This entry holds the band gaps of 14 crystals that contain silicon, as calculated with B3LYP in VASP. Before these calculations, all structures were relaxed with PBEsol. The mean atomic mass is fixed by the formula and is not an output of the calculations.

| crystal | mean atomic mass (u) | band gap (eV) |
|---|---|---|
| Si2CO6 (C222) | 18 | 8.051 |
| Si3N4 (P31c) | 20 | 6.672 |
| MgSiN2 (Pna2_1) | 20 | 6.095 |
| Hf2TiSiO8 (I-4m2) | 47 | 5.726 |
| Mg3ZnSi4N8 (P1) | 23 | 5.725 |
| MgZn3Si4N8 (P1) | 28 | 5.449 |
| ZnSiN2 (Pna2_1) | 30 | 5.418 |
| ZrSi3O8 (Cmmm) | 25 | 5.119 |
| ZrSiO4 (Cmmm) | 31 | 3.465 |
| SiGe4SnN8 (R3m) | 39 | 3.246 |
| ZrSiGePbO8 (I-4) | 44 | 3.190 |
| SiGeAs2O (Cc) | 53 | 1.920 |
| OsSi (P2_13) | 109 | 1.536 |
| Rb2SiI5Br (I4mm) | 101 | 1.262 |

- Of all entries, Si2CO6 shows the largest band gap (8.051 eV) and Rb2SiI5Br the smallest (1.262 eV).
- There is a tendency for the band gap to go down as the mean atomic mass goes up, with some exceptions.
- The tendency does not hold for Hf2TiSiO8 and ZrSi3O8. Although Hf2TiSiO8 has the higher mean atomic mass, 47 u compared with 25 u, its band gap of 5.726 eV is larger than the 5.119 eV of ZrSi3O8.